# Computed density and volume per atom for crystals of space group Pm-3m that contain sulfur

The table collects the calculated density and volume per atom of 9 crystals of space group Pm-3m that contain sulfur, obtained with PBE as implemented in the unnamed code. The mean atomic mass is not a result of the calculations but follows directly from the chemical formula.

| crystal | density (g/cm³) | mean atomic mass (u) | volume per atom (Å³) |
|---|---|---|---|
| S | 3.1 | 32 | 17.27 |
| Na3SF | 2.3 | 24 | 17.66 |
| SiS4 | 2.9 | 31 | 18.10 |
| Mg4CdS3 | 3.2 | 38 | 20.06 |
| ZrS4 | 3.0 | 44 | 24.41 |
| LaSc3S | 4.0 | 61 | 25.27 |
| SnPb3S4 | 6.8 | 109 | 26.64 |
| Sb3S2 | 5.1 | 86 | 28.17 |
| Sn4S | 5.4 | 101 | 30.92 |

The volume per atom is largest for Sn4S (30.92 Å³) and smallest for S (17.27 Å³). A broad positive relation between mean atomic mass and volume per atom is seen: the crystals with a higher mean atomic mass mostly show a larger volume per atom. The tendency does not hold for S and Na3SF. With a mean atomic mass of 32 u, S exceeds Na3SF (24 u), but its volume per atom, 17.27 Å³, is smaller than that of Na3SF, 17.66 Å³.